I computed ionisation energy, band gap and electron affinity for 14 films that contain cadmium with PBEsol, using GPAW. The results are in the table. I relaxed all crystal structures with r2SCAN before these calculations.

<table>
<tr><th>crystal</th><th>crystal structure</th><th>film</th><th>ionisation energy (eV)</th><th>band gap (eV)</th><th>electron affinity (eV)</th></tr>
<tr><td>CdSeO4(100)</td><td>Pmn2_1</td><td>9.9 Å</td><td>7.75</td><td>2.10</td><td>5.654</td></tr>
<tr><td>CsCdBr3(10-10)</td><td>P6_3/mmc</td><td>19.8 Å</td><td>5.81</td><td>2.93</td><td>2.876</td></tr>
<tr><td>Cd3TeSe2(10-10)</td><td>P6_3mc</td><td>11.4 Å</td><td>5.39</td><td>0.91</td><td>4.472</td></tr>
<tr><td>Cd3SeS2(010)</td><td>Imm2</td><td>18.8 Å</td><td>5.84</td><td>1.07</td><td>4.766</td></tr>
<tr><td>MgCd2Te2Se(010)</td><td>Cm</td><td>9.0 Å</td><td>5.68</td><td>1.77</td><td>3.912</td></tr>
<tr><td>Cd3Se2S(100)</td><td>Imm2</td><td>4.3 Å</td><td>5.85</td><td>2.15</td><td>3.696</td></tr>
<tr><td>Zn2CdS3(100)</td><td>Cmc2_1</td><td>11.9 Å</td><td>6.29</td><td>2.15</td><td>4.142</td></tr>
<tr><td>CdTiO3(10-11)</td><td>R-3</td><td>17.4 Å</td><td>6.17</td><td>2.63</td><td>3.542</td></tr>
<tr><td>MgCd5SeS5(10-10)</td><td>P31m</td><td>18.6 Å</td><td>6.12</td><td>1.55</td><td>4.574</td></tr>
<tr><td>ZnCdO2(11-20)</td><td>P3m1</td><td>5.1 Å</td><td>5.80</td><td>1.08</td><td>4.722</td></tr>
<tr><td>MgCdHgTe3(010)</td><td>Imm2</td><td>6.9 Å</td><td>5.24</td><td>1.36</td><td>3.881</td></tr>
<tr><td>HgCdTe2(11-20)</td><td>R3m</td><td>9.4 Å</td><td>5.15</td><td>0.96</td><td>4.184</td></tr>
<tr><td>KCdSb(100)</td><td>P4/nmm</td><td>19.2 Å</td><td>3.20</td><td>0.25</td><td>2.946</td></tr>
<tr><td>Cd4TeSeS2(010)</td><td>Cm</td><td>10.7 Å</td><td>5.67</td><td>1.36</td><td>4.311</td></tr>
</table>

Crystals with a higher ionisation energy mostly have a larger band gap too. One exception: CdSeO4(100) has a higher ionisation energy than CsCdBr3(10-10), 7.75 eV against 5.81 eV, but its band gap is smaller, 2.10 eV against 2.93 eV. Of all entries, CdSeO4(100) has the highest ionisation energy (7.75 eV) and KCdSb(100) the lowest (3.20 eV). Mean ionisation energy: 6.57 eV for the 3 crystals that contain oxygen, 5.48 eV for the rest. The ionisation energy hardly differs between CdTiO3(10-11) (6.17 eV) and MgCd5SeS5(10-10) (6.12 eV). The band gap does: 2.63 eV against 1.55 eV.